# Calculated minimum direct gaps of crystals that contain indium

For 19 crystals that contain indium, the following table gives the minimum direct gaps as calculated with r2SCAN+rVV10 in VASP. Before these calculations, the crystal structures are relaxed with PBE+D3(BJ). The formula fixes the mean atomic mass, so this column does not depend on the calculations.

| crystal | structure | minimum direct gap (eV) | mean atomic mass (u) |
|---|---|---|---|
| InBi2SbTe3Se3 | Cm | 0.46 | 127.4 |
| GaInTe2 | Pm | 0.50 | 109.9 |
| In2TeSe | Cm | 0.55 | 109.1 |
| GaIn3Te2Se2 | Cm | 0.50 | 103.4 |
| InSb3Se6 | R3m | 0.24 | 95.4 |
| Ga5In3Te3Se5 | P3m1 | 0.17 | 91.9 |
| Ga2In2TeSe3 | Pm | 0.61 | 91.7 |
| In4Se3S | P-6m2 | 0.70 | 91.0 |
| ScInTeSe2 | R3m | 1.55 | 89.1 |
| Ga3In9TeSe6S5 | P31m | 0.97 | 83.5 |
| InTlS3 | R3m | 0.64 | 83.1 |
| GaInS2 | P6_3mc | 1.40 | 62.2 |
| ZnIn2S4 | R3m | 0.58 | 60.5 |
| InClO | Pmmn | 3.18 | 55.4 |
| InB5Sb3N3 | C2 | 0.73 | 48.0 |
| InB3P2N2 | Imm2 | 0.81 | 29.7 |
| InB3N4 | Imm2 | 0.70 | 25.4 |
| InB5N6 | Amm2 | 1.13 | 21.1 |
| InH4NF4 | I4/mcm | 4.65 | 20.9 |

The minimum direct gap ranges from 0.17 eV for Ga5In3Te3Se5 to 4.65 eV for InH4NF4. On the whole, the minimum direct gap falls as the mean atomic mass rises, with some exceptions.

An exception is ScInTeSe2: its mean atomic mass of 89.1 u is higher than that of InB3N4 (25.4 u), while its minimum direct gap of 1.55 eV is larger than that of InB3N4 (0.70 eV). Although InB5N6 and InH4NF4 share almost the same mean atomic mass (21.1 u and 20.9 u), their minimum direct gap is clearly different, 1.13 eV and 4.65 eV.